# Table of mean nearest-neighbour distance, maximum zone-centre phonon frequency without LO shift and density for crystals of two elements

This table contains calculated mean nearest-neighbour distance, maximum zone-centre phonon frequency without LO shift and density for 9 crystals of two elements. Method: r2SCAN. Code: the unnamed code. Unlike the other columns, the mean atomic mass requires no calculation beyond the formula.

<table>
<tr><th>crystal</th><th>mean nearest-neighbour distance (Å)</th><th>max. phonon at Γ, no LO shift (cm⁻¹)</th><th>density (g/cm³)</th><th>mean atomic mass (u)</th></tr>
<tr><td>Si7Ge (Amm2)</td><td>2.36</td><td>509.0</td><td>2.73</td><td>34</td></tr>
<tr><td>SrAl2 (cubic Laves)</td><td>3.09</td><td>289.5</td><td>3.33</td><td>47</td></tr>
<tr><td>ZnS (R3m)</td><td>2.33</td><td>341.1</td><td>4.13</td><td>49</td></tr>
<tr><td>Al3Rh (Cu3Au type)</td><td>2.72</td><td>379.4</td><td>5.37</td><td>46</td></tr>
<tr><td>WSe3 (P6/mmm)</td><td>2.46</td><td>265.2</td><td>5.43</td><td>105</td></tr>
<tr><td>Ge3C (P-6m2)</td><td>2.11</td><td>783.3</td><td>5.49</td><td>57</td></tr>
<tr><td>NbAs (I4_1md)</td><td>2.62</td><td>267.8</td><td>7.92</td><td>84</td></tr>
<tr><td>TaSi2 (Fddd)</td><td>2.53</td><td>435.6</td><td>9.02</td><td>79</td></tr>
<tr><td>AuSn3 (Cu3Au type)</td><td>3.26</td><td>105.5</td><td>9.41</td><td>138</td></tr>
</table>

The table shows a broad inverse relation between maximum zone-centre phonon frequency without LO shift and mean atomic mass: a higher maximum zone-centre phonon frequency without LO shift usually accompanies a lower mean atomic mass. A deviation: Ge3C has maximum zone-centre phonon frequency without LO shift 783.3 cm⁻¹ and mean atomic mass 57 u, while Al3Rh has maximum zone-centre phonon frequency without LO shift 379.4 cm⁻¹ and mean atomic mass 46 u. Although the maximum zone-centre phonon frequency without LO shift of Ge3C is higher, its mean atomic mass is higher. Ge3C has the highest maximum zone-centre phonon frequency without LO shift in the table, 783.3 cm⁻¹. The lowest is that of AuSn3, 105.5 cm⁻¹.